Volume per atom, shear modulus and transverse speed of sound across crystals of space group P3m1

Table of volume per atom, shear modulus and transverse speed of sound for 15 crystals of space group P3m1. The calculations were done in SevenNet with SevenNet-0+D3(BJ).

| crystal | volume per atom (Å³) | shear modulus (GPa) | transverse speed of sound (km/s) |
|---|---|---|---|
| Y3ScAl4In4N12 | 11.6 | 73.2 | 3.426 |
| Cd4TeSeS2 | 28.3 | 11.0 | 1.441 |
| MgZnCd2O4 | 14.2 | 25.4 | 2.145 |
| CdHgTeS | 30.2 | 5.0 | 0.881 |
| GaInN2 | 13.6 | 63.0 | 3.113 |
| GaAlN2 | 10.9 | 100.1 | 4.599 |
| AlGa3In2Sb6 | 30.8 | 14.0 | 1.613 |
| AlGaSbAs | 25.7 | 19.6 | 2.030 |
| AlGa3In2P6 | 21.9 | 26.5 | 2.535 |
| MgZnCd2S4 | 23.0 | 18.4 | 2.145 |
| RbK2Nb3O9 | 13.5 | 29.6 | 2.481 |
| AlGa3Sb2As2 | 25.5 | 19.0 | 1.928 |
| MgZnCd2Se4 | 26.5 | 12.7 | 1.600 |
| AlGa3In2N6 | 12.7 | 73.1 | 3.488 |
| MgHgTe2 | 34.1 | 8.8 | 1.223 |

Of all crystals in the table, GaAlN2 has the highest shear modulus (100.1 GPa) and CdHgTeS the lowest shear modulus (5.0 GPa). In most cases the crystal with the higher shear modulus also has the higher transverse speed of sound. Not every pair follows it. For AlGaSbAs the shear modulus is 19.6 GPa and for MgZnCd2S4 it is 18.4 GPa, but the transverse speed of sound of AlGaSbAs (2.030 km/s) is lower than that of MgZnCd2S4 (2.145 km/s). The 4 crystals that contain nitrogen have a mean shear modulus of 77.3 GPa. For the others the mean is 17.3 GPa.